### Change in volume per atom and distance to the site's neighbours of point defects in crystals that contain tellurium

For 8 point defects in crystals that contain tellurium, change in volume per atom and distance to the site's neighbours were computed at the rVV10 level with VASP, as listed below.

| crystal | crystal structure | defect | change in volume (%) | mean distance to neighbours (Å) |
|---|---|---|---|---|
| B2TeC | R3m | Se-doped, cell of 28 atoms | -1.4 | 2.009 |
| WMoTe2S2 | P-6m2 | P-doped, cell of 24 atoms | -0.7 | 2.488 |
| W2Te3Se | P3m1 | 16.7% As | -3.5 | 2.567 |
| Mo2TeSeS2 | P3m1 | Sb-doped, cell of 36 atoms | 2.8 | 2.699 |
| TeSe | P2 | 8.33% Sb | -0.7 | 2.754 |
| TiMoTe4 | P-6m2 | 25% V | -1.2 | 2.762 |
| WMo3Te6Se2 | P3m1 | Sb-doped, cell of 48 atoms | 2.0 | 2.907 |
| GeSb2Te2Se2 | R3m | P-doped, cell of 28 atoms | -1.7 | 2.963 |

Sb-doped Mo2TeSeS2 has the largest change in volume per atom in the table, 2.8 %, and W2Te3Se with 16.7% As the smallest, -3.5 %. Distance to the site's neighbours and change in volume per atom look unrelated across these entries.